Using UPET at the PET-OMat-S level, we calculated the elastic constant C11, maximum zone-centre phonon frequency without LO shift, volume per atom and Young's modulus of 9 crystals that contain carbon. The values are listed below.

```
crystal    structure  C11 (GPa)  max. phonon at Γ, no LO shift (cm⁻¹)  volume per atom (Å³)  Young's modulus (GPa)
VBC            P-6m2     624.24                               1029.39                   7.7                  251.2
Cr2Mo2CN3       P3m1     528.81                                684.79                   9.3                  506.0
Ge3C5          P-43m     397.85                                839.27                  10.3                  425.6
Ta2VC3        I4/mmm     563.21                                747.76                  10.6                  464.4
Zr4Ta2CN5       P3m1     389.15                                560.98                  12.2                  294.9
Hf3C2N        I4/mmm     478.80                                615.39                  12.2                  433.4
CaAl2C2        P-3m1     280.03                                569.61                  13.1                  243.0
YNbC2           R-3m     373.29                                646.13                  13.3                  335.2
Gd3SbC         Pm-3m     166.47                                338.68                  24.1                  122.2
```

VBC has the highest maximum zone-centre phonon frequency without LO shift in the table, at 1029.39 cm⁻¹, whereas the lowest maximum zone-centre phonon frequency without LO shift belongs to Gd3SbC, at 338.68 cm⁻¹. There is a general tendency for the volume per atom to fall as the maximum zone-centre phonon frequency without LO shift rises: a higher maximum zone-centre phonon frequency without LO shift mostly goes with a smaller volume per atom. The trend does not hold everywhere. Compare YNbC2 and Zr4Ta2CN5, with a maximum zone-centre phonon frequency without LO shift of 646.13 cm⁻¹ and 560.98 cm⁻¹ respectively. Although YNbC2 has the higher maximum zone-centre phonon frequency without LO shift, its volume per atom of 13.3 Å³ is larger than the 12.2 Å³ found for Zr4Ta2CN5.